# Calculated surface energy and band gap of films that contain tellurium

For each of 15 films that contain tellurium, the table gives surface energy and band gap. Values are results of PBEsol calculations carried out with Quantum ESPRESSO.

```
crystal            crystal structure    film  surface energy (J/m²)  band gap (eV)
SrGeTeO6(11-20)                 P312   5.1 Å                  1.003           1.98
Zn2TeSe(11-20)                  P3m1   8.3 Å                  0.270           1.94
ZnCdTe2(11-20)                  P3m1   6.6 Å                  0.256           1.92
Zn5Te2Se3(100)                  Imm2   6.2 Å                  0.389           1.73
Hg5Te4Se(010)                     Cm   4.6 Å                  0.142           1.24
Cd3Te2Se(010)                   Imm2  13.5 Å                  0.263           1.06
SnPb4Te5(11-20)                 R-3m   4.5 Å                  0.263           0.94
ZnSnTeC(11-20)                   R3m   3.8 Å                  0.308           0.71
ZrGeTe4(110)                  Cmc2_1  11.5 Å                  0.635           0.48
HgTe(10-10)                 wurtzite  16.0 Å                  0.155           0.16
TaNbTe8(100)                    P422  19.4 Å                  0.147           0.00
MnNiTe2(10-10)                 P-3m1  10.4 Å                  0.545           0.00
Bi4Te3(11-20)                   R-3m  11.2 Å                  0.508           0.00
Cd2SnTeSe2(11-20)              P-3m1   8.3 Å                  0.374           0.00
LaSbTe(100)                   P4/nmm   6.5 Å                  0.997           0.00
```

No clear relation between the surface energy and the band gap is apparent in this table. The surface energy ranges from 0.142 J/m² for Hg5Te4Se(010) to 1.003 J/m² for SrGeTeO6(11-20). A similar surface energy does not imply a similar band gap: SrGeTeO6(11-20) and LaSbTe(100) have surface energies of 1.003 J/m² and 0.997 J/m², but band gaps of 1.98 eV and 0.00 eV.